Results for films that contain aluminium: minimum direct gap, mean nearest-neighbour distance, ionisation energy and surface energy

Listed below are 9 films that contain aluminium together with their minimum direct gap, mean nearest-neighbour distance, ionisation energy and surface energy. Each value comes from a calculation with LDA in VASP.

```json
[
  {"crystal": "ScAlO3(11-20)", "crystal structure": "R-3", "film": "7.5 Å", "minimum direct gap (eV)": 3.4, "mean nearest-neighbour distance (Å)": 1.87, "ionisation energy (eV)": 6.61, "surface energy (J/m²)": 1.815},
  {"crystal": "ScAlCu2O4(11-20)", "crystal structure": "P-3m1", "film": "7.5 Å", "minimum direct gap (eV)": 1.8, "mean nearest-neighbour distance (Å)": 1.84, "ionisation energy (eV)": 4.53, "surface energy (J/m²)": 1.224},
  {"crystal": "Al5AsP4(11-20)", "crystal structure": "R3m", "film": "5.8 Å", "minimum direct gap (eV)": 0.3, "mean nearest-neighbour distance (Å)": 2.34, "ionisation energy (eV)": 5.67, "surface energy (J/m²)": 1.093},
  {"crystal": "AlP(10-10)", "crystal structure": "wurtzite", "film": "10.0 Å", "minimum direct gap (eV)": 1.8, "mean nearest-neighbour distance (Å)": 2.31, "ionisation energy (eV)": 5.84, "surface energy (J/m²)": 0.948},
  {"crystal": "GaAlP2(11-20)", "crystal structure": "P3m1", "film": "7.6 Å", "minimum direct gap (eV)": 1.7, "mean nearest-neighbour distance (Å)": 2.31, "ionisation energy (eV)": 5.85, "surface energy (J/m²)": 0.935},
  {"crystal": "Al3BAs4(11-20)", "crystal structure": "R3m", "film": "9.6 Å", "minimum direct gap (eV)": 0.6, "mean nearest-neighbour distance (Å)": 2.28, "ionisation energy (eV)": 5.20, "surface energy (J/m²)": 0.717},
  {"crystal": "Al2Ga2InAs5(11-20)", "crystal structure": "R3m", "film": "4.0 Å", "minimum direct gap (eV)": 1.8, "mean nearest-neighbour distance (Å)": 2.40, "ionisation energy (eV)": 5.54, "surface energy (J/m²)": 0.648},
  {"crystal": "AlInS3(10-10)", "crystal structure": "P6_3/mmc", "film": "13.5 Å", "minimum direct gap (eV)": 0.8, "mean nearest-neighbour distance (Å)": 2.38, "ionisation energy (eV)": 5.73, "surface energy (J/m²)": 0.520},
  {"crystal": "Al2BiAs(11-20)", "crystal structure": "R3m", "film": "4.2 Å", "minimum direct gap (eV)": 1.7, "mean nearest-neighbour distance (Å)": 2.47, "ionisation energy (eV)": 5.31, "surface energy (J/m²)": 0.519}
]
```

In most cases, a higher surface energy goes together with a smaller mean nearest-neighbour distance. One exception: Al5AsP4(11-20) has a higher surface energy than Al3BAs4(11-20) (1.093 J/m² against 0.717 J/m²), while the mean nearest-neighbour distance of Al5AsP4(11-20) is larger (2.34 Å against 2.28 Å). The largest mean nearest-neighbour distance in the table belongs to Al2BiAs(11-20) (2.47 Å), and the smallest belongs to ScAlCu2O4(11-20) (1.84 Å).